Density, lattice parameter c and volume per atom of crystals of the CdI2 type

The table holds calculated density, lattice parameter c and volume per atom for 11 crystals of the CdI2 type. The method was rev-vdW-DF2, and the program was VASP 6.6.1. The mean atomic mass needs no calculation of the crystal. The formula is enough.

| crystal | density (g/cm³) | c (Å) | volume per atom (Å³) | mean atomic mass (u) |
|---|---|---|---|---|
| CoO2 | 5.295 | 4.183 | 9.51 | 30.31 |
| HfO2 | 8.398 | 4.614 | 13.87 | 70.16 |
| CdCl2 | 4.071 | 5.801 | 24.93 | 61.10 |
| ZrS2 | 3.842 | 5.809 | 22.38 | 51.78 |
| SiS2 | 2.809 | 5.812 | 18.17 | 30.74 |
| SnS2 | 4.399 | 5.862 | 23.01 | 60.94 |
| SbTe2 | 6.604 | 6.074 | 31.59 | 125.65 |
| ZrSe2 | 5.488 | 6.140 | 25.13 | 83.06 |
| Te2C | 7.084 | 6.408 | 20.88 | 89.07 |
| MoSe2 | 6.911 | 6.525 | 20.33 | 84.63 |
| ZrTe2 | 6.448 | 6.659 | 29.74 | 115.47 |

The lattice parameter c and the mean atomic mass mostly rise together. A crystal with a larger lattice parameter c usually has a higher mean atomic mass. Compare SiS2 and HfO2. The lattice parameter c is larger for SiS2, 5.812 Å against 4.614 Å. Still, the mean atomic mass of SiS2 is lower, 30.74 u against 70.16 u. The tendency fails for MoSe2 and SbTe2 too. For MoSe2, the lattice parameter c is 6.525 Å. For SbTe2, it is 6.074 Å. So MoSe2 has the larger lattice parameter c. But the mean atomic mass of MoSe2 is 84.63 u, and that of SbTe2 is 125.65 u. The mean atomic mass of MoSe2 is therefore lower. Consider ZrS2 5.809 Å, ZrSe2 6.140 Å, ZrTe2 6.659 Å. Only one element is replaced, by the next one down the group. The lattice parameter c goes up every time.